Electron affinity, band gap and ionisation energy: results for films that contain oxygen

The table below lists electron affinity, band gap and ionisation energy for 6 films that contain oxygen, calculated with PBE+D3(BJ) in CP2K 2026.2. Before the calculations, each structure was relaxed with r2SCAN.

```
crystal	crystal structure	film	electron affinity (eV)	band gap (eV)	ionisation energy (eV)
Ca4P2O(100)	I4/mmm	11.3 Å	2.6	0.22	2.9
K2O(110)	antifluorite	6.7 Å	1.6	0.99	2.6
SrBiClO2(100)	Cmcm	11.4 Å	4.3	1.50	5.8
Zn2CuAs2O8(001)	P-1	18.8 Å	5.6	2.08	7.6
Mg2Ge3O8(100)	C2/m	9.7 Å	2.3	3.16	5.5
Si2N2O(110)	Cmc2_1	9.4 Å	3.0	3.64	6.7
```

Electron affinity is largest for Zn2CuAs2O8(001) (5.6 eV) and smallest for K2O(110) (1.6 eV). In most pairs of crystals, the one with the higher ionisation energy also has the larger electron affinity. An exception: Mg2Ge3O8(100) has an ionisation energy of 5.5 eV against 2.9 eV for Ca4P2O(100), so the higher value, but an electron affinity of 2.3 eV against 2.6 eV, which is smaller.